This table presents the substitution energy, change in volume per atom, distance to the site's neighbours and density of states near the Fermi level of 15 point defects in crystals that contain nitrogen. The values were computed with PBEsol using VASP.

\begin{tabular}{lrrrrrr}
\hline
crystal & crystal structure & defect & substitution energy (eV) & change in volume (\%) & mean distance to neighbours (Å) & DOS within 0.4 eV of the Fermi level (states/eV per atom) \\
\hline
Ti8CN3 & P-4m2 & B-doped, cell of 24 atoms & 4.0 & 1.7 & 2.128 & 0.63 \\
Ti8N5 & P-4m2 & O-doped, cell of 26 atoms & -1.5 & -0.1 & 2.108 & 0.58 \\
Zr2N & P4\_2/mnm & S-doped, cell of 24 atoms & 1.2 & 3.6 & 2.423 & 0.49 \\
TiCrN2 & P4/mmm & Mn-doped, cell of 32 atoms & 0.3 & -0.1 & 2.080 & 0.47 \\
WN & WC type & O-doped, cell of 36 atoms & -0.3 & 1.1 & 2.307 & 0.46 \\
Ta2N & CdI2 type & Se-doped, cell of 27 atoms & 5.7 & 4.6 & 2.406 & 0.45 \\
Zr3TiN4 & P4/mmm & P-doped, cell of 32 atoms & 3.8 & 3.5 & 2.395 & 0.39 \\
HfTi3N4 & R-3m & O-doped, cell of 32 atoms & -1.3 & 0.1 & 2.236 & 0.38 \\
HfTiN2 & P4/mmm & Na-doped, cell of 32 atoms & 3.2 & -0.3 & 2.219 & 0.38 \\
TaNbCN & P3m1 & Se-doped, cell of 36 atoms & 4.0 & 3.4 & 2.410 & 0.36 \\
ZrN & rock salt & H-doped, cell of 32 atoms & 2.7 & -0.1 & 2.297 & 0.33 \\
Zr3HfN4 & Pm-3m & Ti-doped, cell of 32 atoms & 0.4 & -0.8 & 2.259 & 0.31 \\
ZrHfN2 & P4/mmm & As-doped, cell of 32 atoms & 5.3 & 4.3 & 2.471 & 0.30 \\
Hf2TiCN2 & P3m1 & Ge-doped, cell of 24 atoms & 3.7 & 5.0 & 2.419 & 0.30 \\
InN & rock salt & O-doped, cell of 32 atoms & -2.8 & 1.2 & 2.376 & 0.05 \\
\hline
\end{tabular}

A larger change in volume per atom is usually accompanied by a larger distance to the site's neighbours in this table. Not every crystal fits. B-doped Ti8CN3 has a larger change in volume per atom than H-doped ZrN (1.7 % against −0.1 %), but a smaller distance to the site's neighbours (2.128 Å against 2.297 Å). Of all the entries, Ge-doped Hf2TiCN2 shows the largest change in volume per atom (5.0 %) and Ti-doped Zr3HfN4 the smallest (−0.8 %). The defects are neutral, and their energies refer to atoms exchanged with the pure elements.